Below, the volume per atom and formation energy of 10 crystals of space group C2/m that contain molybdenum are shown. These values were obtained from LDA calculations in GPAW 26.7.0. The column of mean atomic mass comes from the formula, not from the calculations.

```
crystal   volume per atom (Å³)  mean atomic mass (u)  formation energy (eV/atom)
Nb2W3Mo2                 15.65                132.75                       -0.07
NbAl6Mo                  14.91                 43.84                       -0.35
Nb2W2Mo                  15.85                129.89                       -0.07
TaMo7                    15.24                106.57                       -0.07
WMo3N2                   11.61                 83.28                       -0.55
TaMo3N2                  11.77                 82.80                       -0.74
NbMo7                    15.22                 95.57                       -0.05
TiMo7                    14.92                 89.94                       -0.11
TiMo                     15.15                 71.91                       -0.09
WMoSi4                   13.13                 65.36                       -0.50
```

On the whole, the formation energy is higher in crystals whose volume per atom is larger. The trend is not without exceptions. Nb2W3Mo2 is an exception. Its volume per atom is larger than that of NbMo7 (15.65 Å³ against 15.22 Å³). Yet its formation energy, -0.07 eV/atom, is lower than that of NbMo7, -0.05 eV/atom. At the top of the range in formation energy stands NbMo7, with -0.05 eV/atom. At the bottom stands TaMo3N2, with -0.74 eV/atom.